Using CP2K, the ionisation energy, band gap and electron affinity of the 10 films with (100) faces collected in this table were computed with optB88-vdW. Structural relaxation had been carried out separately with PBE, prior to the calculations reported here.

```
crystal           crystal structure                    film  ionisation energy (eV)  band gap (eV)  electron affinity (eV)
SrZnPF(100)                       –  8 Å, Zn at the surface                   4.073            1.2                   2.872
ZrHfO4(100)                   I-4m2                   6.0 Å                   6.709            3.7                   2.998
Sr2MgZnP2F2(100)                  –  8 Å, Mg at the surface                   3.729            0.7                   3.010
SiGe4(100)                     C2/m        17.4 Å, H-capped                   4.239            0.6                   3.619
Na6PbO5(100)                   I4mm                  11.7 Å                   3.846            0.2                   3.684
Cd4PbSe5(100)                  Imm2                   8.9 Å                   5.290            1.2                   4.068
Cd2SnF6(100)                 I4/mmm                   7.9 Å                   5.996            1.4                   4.581
ZnAg2SiSe4(100)                 I-4                  12.0 Å                   5.787            1.1                   4.642
ZnGeN2(100)                  Pna2_1                   8.3 Å                   5.808            1.1                   4.721
Pt3Ge2(100)                    Cmcm                   3.5 Å                   5.237            0.2                   5.030
```

Moving to entries with a higher ionisation energy, one usually finds that the band gap is larger as well. Compared with Sr2MgZnP2F2(100), Pt3Ge2(100) has a higher ionisation energy (5.237 eV vs. 3.729 eV) and still a smaller band gap (0.2 eV vs. 0.7 eV), contrary to the trend.